### Calculated Young's modulus, transverse speed of sound, elastic constant C12 and minimum optical phonon frequency for crystals that contain lead

The values in the table were obtained from PET-OMat-S calculations in UPET 0.3.1 and cover the Young's modulus, transverse speed of sound, elastic constant C12 and minimum optical phonon frequency of 7 crystals that contain lead.

| crystal | structure | Young's modulus (GPa) | transverse speed of sound (km/s) | C12 (GPa) | min. optical phonon at Γ (cm⁻¹) |
|---|---|---|---|---|---|
| Cd7Pb | P4/mmm | 10.8 | 0.66 | 31.32 | 25.0 |
| WGe3Pb3O12 | R3 | 25.4 | 1.27 | 22.44 | 54.1 |
| ThPtPb | P-62m | 97.0 | 1.60 | 80.06 | 22.6 |
| SrTiBePb2 | P4/nmm | 57.0 | 1.71 | 48.72 | 43.7 |
| VCo2Pb | Heusler | 94.0 | 1.77 | 133.27 | 154.9 |
| Ge2SnPb2C | I-4m2 | 60.7 | 1.83 | 30.16 | 40.4 |
| Li18Si3Pb5 | P3m1 | 43.0 | 1.97 | 27.85 | 19.4 |

- The Young's modulus ranged from 10.8 GPa for Cd7Pb to 97.0 GPa for ThPtPb, so these two crystals had the lowest and the highest Young's modulus in the set.
- On the whole, the Young's modulus was higher where the elastic constant C12 was higher, although the tendency was not strict.
- Comparing Cd7Pb with Li18Si3Pb5 went against the tendency: the elastic constant C12 of Cd7Pb was higher (31.32 GPa against 27.85 GPa), yet its Young's modulus was lower (10.8 GPa against 43.0 GPa).